## Calculated band gaps for crystals that contain sulfur

For 8 crystals that contain sulfur, we calculated the band gaps with RS-DDH, using the unnamed code, and collect the results here. All crystal structures used here come from an earlier relaxation with HSE06. No calculation is needed for the mean atomic mass, which the formula fixes.

| crystal | structure | band gap (eV) | mean atomic mass (u) |
|---|---|---|---|
| MgS | wurtzite | 5.3 | 28 |
| Mg4TeS3 | Cm | 3.4 | 40 |
| GeS2 | I-42d | 4.1 | 46 |
| Mg2TeS | Cm | 3.3 | 52 |
| LaNbS4 | C2/c | 1.1 | 60 |
| SnS2 | Fd-3m | 2.3 | 61 |
| Mg4Te3S | Cm | 3.1 | 64 |
| La2TaNbS8 | C2 | 1.2 | 67 |

Across the table, band gap and mean atomic mass mostly move in opposite directions, a larger band gap usually meaning a lower mean atomic mass. Mg4Te3S runs against this trend: its band gap is larger than that of LaNbS4 (3.1 eV against 1.1 eV), yet its mean atomic mass, at 64 u, is higher than the 60 u of LaNbS4.

In this set, the band gap is largest for MgS (5.3 eV) and smallest for LaNbS4 (1.1 eV). Mean band gap: 3.8 eV for the 4 crystals that contain magnesium, 2.2 eV for the others.